We calculated the minimum direct gaps of 14 crystals that contain aluminium using HSE06@PBE as implemented in GPAW. The table below collects the values. All crystal structures had been relaxed beforehand using PBEsol. No calculation was needed for the mean atomic mass, which followed from each formula.

```
crystal      structure  minimum direct gap (eV)  mean atomic mass (u)
AlIn2AsP2         Imm2                    1.819                    66
ZrZnAl2N4           Pm                    3.828                    33
GaAl3N4          I-42m                    4.672                    26
Al3Ga3InAs7         Cm                    1.587                    66
Al2GaInAs3P       Amm2                    1.226                    62
Al5GaSb6          P31m                    1.385                    78
Al2Ga2AsP3        Fmm2                    2.247                    45
Y5AlN6            P31m                    2.722                    46
CaLiAlF6         P-31c                   10.214                    21
AlGaIn2O6        P-6m2                    3.809                    42
Cs2AlInCl6       Fm-3m                    3.950                    62
Y3Al5N8             Cm                    3.667                    32
Al3SbP2           P3m1                    1.399                    44
SrAl2Te4          I422                    2.227                    93
```

Among these crystals, CaLiAlF6 had the largest minimum direct gap, at 10.214 eV, and Al2GaInAs3P the smallest, at 1.226 eV. The mean atomic mass and the minimum direct gap tended to move in opposite directions in this table. One exception was SrAl2Te4 compared with Al2GaInAs3P. Its mean atomic mass was higher, at 93 u versus 62 u, but its minimum direct gap, at 2.227 eV, was larger than the 1.226 eV of Al2GaInAs3P. Cs2AlInCl6 and Al3SbP2 likewise went against the trend. With 62 u, Cs2AlInCl6 had a higher mean atomic mass than Al3SbP2 with 44 u, while the minimum direct gap of Cs2AlInCl6, 3.950 eV, was larger than that of Al3SbP2, 1.399 eV. Averaged over the 4 crystals that contain phosphorus, the minimum direct gap came to 1.673 eV. For the others it was 3.806 eV.